For 12 crystals that contain oxygen, the minimum direct gap and effective electron mass were calculated with r2SCAN using VASP. The results are tabulated below. The mean atomic mass in the table was not a calculated result but followed from the formula.

```
crystal            minimum direct gap (eV)  electron mass (mₑ)  mean atomic mass (u)
Li3PO4 (I-42m)                        7.51               0.623                 14.47
Al2O3 (R3m)                           5.08               0.382                 20.39
Na4SeSO8 (F222)                       4.67               0.647                 23.64
Si3GeO8 (P3)                          5.51               0.607                 23.74
Li2ZrSeO6 (R3)                        3.15               0.812                 28.01
Mg3Zn3Cd2O8 (Cm)                      1.05               0.269                 38.87
ZrHfTi2O8 (P422)                      3.45               3.286                 41.12
GaCuO2 (P6_3/mmc)                     2.15               0.479                 41.32
KLaSn2O6 (P4/mmm)                     2.84               0.237                 51.14
BaSrScBiO6 (R3)                       2.45               0.592                 57.49
La2LuInO6 (R3)                        4.28               0.490                 66.36
AgHgAsO3 (Cc)                         1.92               2.480                 71.90
```

Where the minimum direct gap was larger, the mean atomic mass was usually lower. Against this, La2LuInO6 had a larger minimum direct gap than Mg3Zn3Cd2O8 (4.28 eV and 1.05 eV), while its mean atomic mass was higher (66.36 u and 38.87 u).